### Crystals with the hcp structure: lattice parameter c, Debye temperature and electron mean free path at 300 K

The lattice parameter c, Debye temperature and electron mean free path at 300 K of 7 crystals with the hcp structure were computed with r2SCAN in the unnamed plane-wave code. The table collects the results.

```json
[
  {"crystal": "Na", "c (Å)": 6.17, "elastic Debye temperature (K)": 169, "electron mean free path at 300 K (nm)": 49},
  {"crystal": "Lu", "c (Å)": 5.45, "elastic Debye temperature (K)": 187, "electron mean free path at 300 K (nm)": 2},
  {"crystal": "Zr", "c (Å)": 5.17, "elastic Debye temperature (K)": 291, "electron mean free path at 300 K (nm)": 4},
  {"crystal": "Li", "c (Å)": 5.05, "elastic Debye temperature (K)": 380, "electron mean free path at 300 K (nm)": 12},
  {"crystal": "Mg", "c (Å)": 5.11, "elastic Debye temperature (K)": 419, "electron mean free path at 300 K (nm)": 27},
  {"crystal": "Os", "c (Å)": 4.32, "elastic Debye temperature (K)": 483, "electron mean free path at 300 K (nm)": 8},
  {"crystal": "Ru", "c (Å)": 4.26, "elastic Debye temperature (K)": 574, "electron mean free path at 300 K (nm)": 9}
]
```

The Debye temperature ranges from 169 K for Na to 574 K for Ru. The Debye temperature tends to fall as the lattice parameter c rises. For Mg and Li the order is not as expected. Mg has a larger lattice parameter c (5.11 Å against 5.05 Å) and a higher Debye temperature (419 K against 380 K).